## Table of work function and surface energy: films with (10-10) faces that contain palladium

Using VASP 6.6.1 at the PBEsol level, I obtained the work function and surface energy of 14 films with (10-10) faces that contain palladium, as listed below.

```
crystal            crystal structure    film  work function (eV)  surface energy (J/m²)
PdTe2(10-10)               CdI2 type  14.0 Å               4.809                    0.6
PdIr5(10-10)                   P-3m1   9.4 Å               5.346                    3.0
Pd2As(10-10)                   P-62m  11.6 Å               4.865                    1.0
NiPd(10-10)                    P-3m1   6.9 Å               5.191                    1.7
Pd6Si2Ge(10-10)                P-62m  17.0 Å               4.787                    1.7
MnPdTe2(10-10)                 P-3m1   7.1 Å               4.705                    0.5
Pd2Si(10-10)                   P-62m  11.2 Å               4.833                    1.7
FePd(10-10)                NiAs type   9.2 Å               4.885                    1.8
MnPdGe(10-10)                  P-62m  10.2 Å               4.561                    1.6
LaInPd2(10-10)              P6_3/mmc   4.0 Å               3.273                    1.4
La2CdPd4Pb(10-10)              P-3m1  12.1 Å               3.383                    1.3
Pd(10-10)                   P6_3/mmc   9.5 Å               5.313                    1.8
PdPtSi(10-10)                  P-62m  11.1 Å               4.948                    1.8
AuPdSn2(10-10)                 P-3m1  10.8 Å               4.331                    0.9
```

In most cases, the crystal with the higher surface energy also has the larger work function. One counterexample is LaInPd2(10-10) compared with PdTe2(10-10). Its surface energy is higher (1.4 J/m² versus 0.6 J/m²), while its work function is smaller (3.273 eV versus 4.809 eV). A further exception is Pd6Si2Ge(10-10) against Pd2As(10-10): Pd6Si2Ge(10-10) has the higher surface energy (1.7 J/m² versus 1.0 J/m²), but its work function is smaller, at 4.787 eV compared with 4.865 eV. In this table PdIr5(10-10) has the largest work function, 5.346 eV, and LaInPd2(10-10) the smallest, 3.273 eV.